For 8 crystals of space group Cmcm that contain sulfur, the lattice parameter a and band gap were calculated with PBE, using Quantum ESPRESSO, and are listed below.

\begin{tabular}{lrr}
\hline
crystal & a (Å) & band gap (eV) \\
\hline
MnSO4 & 5.337 & 1.57 \\
ZrCuAgS3 & 3.672 & 0.53 \\
KZrCuS3 & 3.761 & 0.63 \\
BaCoSO & 3.974 & 0.00 \\
ZrTlCuS3 & 3.740 & 0.64 \\
CaCuSO & 3.449 & 0.00 \\
SrCuBiS3 & 4.006 & 1.49 \\
CaFeSO & 3.703 & 0.00 \\
\hline
\end{tabular}

In most cases, a larger band gap goes with a larger lattice parameter a. Compared with BaCoSO, ZrCuAgS3 has a larger band gap (0.53 eV against 0.00 eV) but a lattice parameter a that is smaller (3.672 Å against 3.974 Å). This pair runs against the tendency. Of all entries, MnSO4 has the largest lattice parameter a (5.337 Å) and CaCuSO the smallest lattice parameter a (3.449 Å).

Calculations of this kind do not show whether all of these crystals can be made. Some exist only on paper.